# Calculated net spin moments per atom of crystals of space group Pmmm

We look at the net spin moments per atom of 9 crystals of space group Pmmm. The numbers are calculated, not measured. The method is LAK, and the program is VASP. These calculations use structures that were relaxed with PBEsol. Mean atomic mass needs no calculation of the crystal. The formula fixes it.

| crystal | mean atomic mass (u) | net moment per atom (μB) |
|---|---|---|
| MnCo2Pt | 91.97 | 1.91 |
| MnFeNi2 | 57.04 | 0.00 |
| Ti2NbVO8 | 30.63 | 0.14 |
| MnFe3Pd2Pt2 | 103.18 | 1.84 |
| FeNiPdPt | 104.01 | 1.26 |
| FeCoPdRh | 81.03 | 1.59 |
| HfTiNb2O8 | 45.01 | 0.16 |
| MnFePt2 | 125.24 | 0.00 |
| MnFe2CoNi2Pd2 | 69.47 | 1.72 |

There is no clear tendency linking the net spin moment per atom to the mean atomic mass here. Consider the 3 crystals that contain cobalt. Their net spin moment per atom averages 1.74 μB. For all other crystals, the average is 0.57 μB.

Keep one limit in mind. Such calculations cannot show that every crystal here can be made. Some have only been described on paper.